**Results for films that contain zinc: electron affinity, band gap and ionisation energy**

This section reports electron affinity, band gap and ionisation energy of 7 films that contain zinc, computed with HSEsol in the unnamed plane-wave code. The crystal structures had been relaxed with PBE before these calculations.

| crystal | crystal structure | film | electron affinity (eV) | band gap (eV) | ionisation energy (eV) |
|---|---|---|---|---|---|
| ZnS(10-10) | P6_3mc | 13.3 Å | 3.7 | 2.87 | 6.5 |
| HgZnTe2(11-20) | R3m | 11.3 Å | 4.1 | 1.47 | 5.6 |
| ZnAlInO4(11-20) | R3m | 8.2 Å | 4.0 | 3.10 | 7.1 |
| ZnHg2SeS2(11-20) | P3m1 | 8.3 Å | 4.5 | 1.73 | 6.2 |
| MgZn2O3(11-20) | P3m1 | 4.9 Å | 3.3 | 3.44 | 6.7 |
| MgZn2CdO4(110) | Amm2 | 7.7 Å | 4.3 | 1.95 | 6.2 |
| Zn2Cd3S5(010) | Cm | 8.1 Å | 3.9 | 2.82 | 6.7 |

- The ionisation energy and the band gap broadly rise together: a higher ionisation energy usually comes with a larger band gap.
- The tendency does not hold for ZnAlInO4(11-20) compared with MgZn2O3(11-20). With a higher ionisation energy (7.1 eV, against 6.7 eV for MgZn2O3(11-20)), ZnAlInO4(11-20) has a smaller band gap, 3.10 eV against 3.44 eV.
- In this table the band gap is largest for MgZn2O3(11-20) and smallest for HgZnTe2(11-20), with values of 3.44 eV and 1.47 eV.